**Crystals of space group P3m1: elastic constant C12, longitudinal speed of sound and minimum optical phonon frequency**

We ran SevenNet-0 calculations in SevenNet for 18 crystals of space group P3m1, and the table gives their elastic constant C12, longitudinal speed of sound and minimum optical phonon frequency.

| crystal | C12 (GPa) | longitudinal speed of sound (km/s) | min. optical phonon at Γ (cm⁻¹) |
|---|---|---|---|
| Mg4SiGeO8 | 71.18 | 7.2 | 124.4 |
| AlCuO2 | 106.96 | 5.8 | 39.5 |
| MgZnCd2O4 | 81.44 | 5.0 | 39.5 |
| Zn2Hg2SeS3 | 43.60 | 3.5 | 19.2 |
| HfWC | 174.78 | 4.9 | 110.0 |
| AlInB2N4 | 169.87 | 6.9 | 87.2 |
| Zn5PbSe6 | 38.33 | 3.5 | 16.4 |
| InAg2Au | 63.66 | 2.7 | 37.9 |
| Zr4Hf2P5C | 83.83 | 5.7 | 57.1 |
| Cd6SeS5 | 42.81 | 3.7 | 21.0 |
| ZrHfSnSe6 | 52.96 | 3.6 | 20.9 |
| NiCuRu | 152.22 | 4.8 | 99.5 |
| AlGa3In2N6 | 119.86 | 6.6 | 56.1 |
| Zn4TeSe3 | 43.44 | 3.8 | 34.1 |
| Mg4TeSe3 | 32.40 | 4.3 | 36.7 |
| Zn2CdHgS4 | 44.94 | 4.0 | 31.8 |
| Zn2Cd2SeS3 | 45.21 | 4.2 | 29.4 |
| CuAg2Sn | 74.00 | 3.3 | 40.2 |

The highest minimum optical phonon frequency in the table belongs to Mg4SiGeO8, at 124.4 cm⁻¹. At the other end is Zn5PbSe6, with 16.4 cm⁻¹. There is a tendency for the elastic constant C12 to be higher in crystals whose minimum optical phonon frequency is higher.

Mg4SiGeO8 and AlGa3In2N6 go against this. The minimum optical phonon frequency is 124.4 cm⁻¹ for Mg4SiGeO8 and 56.1 cm⁻¹ for AlGa3In2N6, while the elastic constant C12 is 71.18 GPa for Mg4SiGeO8 and 119.86 GPa for AlGa3In2N6, so Mg4SiGeO8 has the lower elastic constant C12 despite its higher minimum optical phonon frequency. Another case that does not fit is Mg4TeSe3 compared with ZrHfSnSe6. With 36.7 cm⁻¹, Mg4TeSe3 has a higher minimum optical phonon frequency than ZrHfSnSe6 with 20.9 cm⁻¹, and still the elastic constant C12 of Mg4TeSe3 (32.40 GPa) is lower than that of ZrHfSnSe6 (52.96 GPa). A mean minimum optical phonon frequency of 25.4 cm⁻¹ holds for the 7 crystals that contain selenium, compared with 65.7 cm⁻¹ for the others.